The table below summarises the density of states near the Fermi level and surface energy of 10 films that contain oxygen. All values were obtained from LDA calculations performed in SIESTA.

```
crystal,crystal structure,film,DOS within 0.2 eV of the Fermi level (states/eV per atom),surface energy (J/m²)
NbO(110),Pm-3m,6.9 Å,0.75,3.1
TiO(10-10),P-62m,11.4 Å,0.60,2.6
IrO2(001),rutile,4.8 Å,1.04,3.5
Li2CuO2(010),Immm,3.6 Å,0.13,0.9
NbWO4(100),Cmmm,10.4 Å,0.48,2.0
TiNbO4(010),Cmmm,6.7 Å,0.66,0.9
IrWO4(010),Cmmm,10.0 Å,0.39,1.5
Sr2CrO4(001),I4/mmm,12.6 Å,0.36,0.9
CuO(101),P4_2/mmc,10.1 Å,0.58,1.1
WO2(100),rutile,4.9 Å,0.52,2.5
```

In broad terms, the density of states near the Fermi level tends to be higher where the surface energy is higher. One exception is NbWO4(100) relative to TiNbO4(010). The surface energy is 2.0 J/m² for NbWO4(100) and 0.9 J/m² for TiNbO4(010), but the density of states near the Fermi level of NbWO4(100), 0.48 states/eV per atom, is lower than the 0.66 states/eV per atom of TiNbO4(010). Of the crystals considered, IrO2(001) has the highest density of states near the Fermi level, at 1.04 states/eV per atom, whereas Li2CuO2(010) has the lowest, at 0.13 states/eV per atom.